Band gaps of crystals that contain chlorine

For this exercise I calculated the band gaps of 12 crystals that contain chlorine with LDA, running Elk, and collected the results in the table below. All calculations start from structures relaxed with another method, PBE+D3(BJ). Only the mean atomic mass is not a calculated result here. The formula determines it.

\begin{tabular}{lrr}
\hline
crystal & band gap (eV) & mean atomic mass (u) \\
\hline
MgCl2 (CdI2 type) & 5.157 & 31.7 \\
MgCl2 (P-4m2) & 4.601 & 31.7 \\
Mg2BrCl3 (P3m1) & 4.239 & 39.1 \\
MgCd2Cl6 (P-31m) & 3.428 & 51.3 \\
Li2CuBr2Cl (P3m1) & 2.085 & 45.4 \\
ZrNCl (R-3m) & 1.696 & 46.9 \\
TiAsCl (P3m1) & 0.455 & 52.7 \\
CuCl2 (fluorite) & 0.000 & 44.8 \\
CuAu2Br2Cl (P3m1) & 0.000 & 108.8 \\
CuCl2 (P4/mmm) & 0.000 & 44.8 \\
TaWP2Cl2 (P-6m2) & 0.000 & 82.9 \\
ZrCl (zinc blende) & 0.000 & 63.3 \\
\hline
\end{tabular}

In most cases, the crystals whose mean atomic mass is higher are those whose band gap is smaller. Compare MgCd2Cl6 with CuCl2 (fluorite): with mean atomic mass values of 51.3 u and 44.8 u, the mean atomic mass of MgCd2Cl6 is higher. Its band gap, however, is larger, at 3.428 eV against 0.000 eV. Averaged over the 4 crystals that contain magnesium, the band gap is 4.356 eV, against 0.529 eV for the rest. The mean atomic mass of Li2CuBr2Cl (45.4 u) is close to that of CuCl2 (fluorite) (44.8 u). Their band gaps, 2.085 eV and 0.000 eV, differ clearly.